### Crystals that contain phosphorus: densities of states near the Fermi level

We calculated densities of states near the Fermi level for 21 crystals that contain phosphorus. The runs used PBE in Quantum ESPRESSO. Results are in the table. The crystal structures were relaxed beforehand with PBEsol. Mean atomic mass is included for reference. It is derived from the formula alone.

| crystal | DOS within 0.2 eV of the Fermi level (states/eV per atom) | mean atomic mass (u) |
|---|---|---|
| V6PN2 (P-31m) | 0.718 | 40.52 |
| MnP (Pnma) | 1.046 | 42.96 |
| CoP (Pnma) | 0.518 | 44.95 |
| Li2Cd2PN (R3m) | 0.053 | 47.28 |
| Ga3AsPN (P3m1) | 0.084 | 54.85 |
| ZrCu2P2 (P-3m1) | 0.141 | 56.05 |
| NbP (rock salt) | 0.731 | 61.94 |
| NbP (Pnma) | 0.386 | 61.94 |
| ZrZn4As2P2 (P4/mmm) | 0.174 | 62.73 |
| AlPb2PS6 (Fm-3m) | 0.576 | 66.47 |
| TaPF (Cmmm) | 0.412 | 76.97 |
| In3AsPN (P3m1) | 0.117 | 77.39 |
| In4AsP3 (R-3m) | 0.491 | 78.39 |
| TaNbP2 (Pmm2) | 0.179 | 83.95 |
| CdGeSbP (R3m) | 0.528 | 84.44 |
| InSbAsP (Pmm2) | 0.276 | 85.62 |
| Ta2NbP3 (P-6) | 0.393 | 91.29 |
| Ga2In2Sb3P (R3m) | 0.089 | 95.67 |
| Au4PBrO4 (C2/m) | 0.583 | 96.28 |
| LaIrP (I4_1md) | 0.584 | 120.70 |
| ScPb2PTe6 (Fm-3m) | 0.430 | 125.59 |

No clear link between the mean atomic mass and the density of states near the Fermi level appears in these results.

Some of these crystals exist only on paper. Calculations like these do not show which ones can be made.